Computed values of density and volume per atom for crystals of space group Pm-3m

My calculations with PBEsol in VASP 6.6.1 gave the density and volume per atom of the 11 crystals of space group Pm-3m shown in the table.

| crystal | density (g/cm³) | volume per atom (Å³) |
|---|---|---|
| Na | 0.99 | 38.57 |
| Li3ClO | 2.12 | 11.31 |
| Si | 2.94 | 15.85 |
| Na3TeH | 3.15 | 20.85 |
| Ti | 4.58 | 17.37 |
| Se | 6.03 | 21.76 |
| La | 6.84 | 33.74 |
| Sb | 6.98 | 28.95 |
| Co3InN | 9.34 | 10.87 |
| Hg | 13.04 | 25.54 |
| Ta | 15.11 | 19.88 |

I found the highest density for Ta, at 15.11 g/cm³, while the lowest belongs to Na, at 0.99 g/cm³. I also checked whether the volume per atom depends on the density, but the values in the table show no clear link. I used the relation that density equals mean atomic mass over volume per atom. For masses in u and volumes in Å³, the factor 1.6605 converts this to g/cm³.